# Table of density and volume per atom for a set of crystals that contain silicon

Using UPET with PET-OMat-S, we computed the density and volume per atom for a set of 10 crystals that contain silicon, listed in the table that follows. Mean atomic masses are included for reference. They come from the formulas, not from the calculations.

```
crystal,structure,density (g/cm³),volume per atom (Å³),mean atomic mass (u)
NaSi2,P4_132,2.00,21.900,26
CoNiSi4,R-3m,4.91,12.953,38
CoRu2Si6,Immm,5.58,14.201,48
Hf2Si3C5,R3m,6.52,12.758,50
SiPbC2,P-4m2,7.64,14.093,65
HfNiSi2Ge2,F222,7.78,15.598,73
ZrHfSiGe,Pmm2,8.27,18.601,93
LaIr2Si2,P4/nmm,10.82,17.789,116
NiPdPt6Si8,Cm,10.86,14.913,98
Ta3SiC2,P6_3/mmc,12.74,12.925,99
```

There is no clear link between the volume per atom and the density in these results. We compute density as mean atomic mass over volume per atom. Taking mass in u and volume in Å³, the ratio times 1.6605 gives g/cm³. Of all the crystals, 3 contain carbon. Their mean volume per atom is 13.259 Å³, against 16.565 Å³ for the remaining ones. Close in volume per atom (12.953 Å³ and 12.925 Å³), CoNiSi4 and Ta3SiC2 still end up well apart in density (4.91 g/cm³ and 12.74 g/cm³).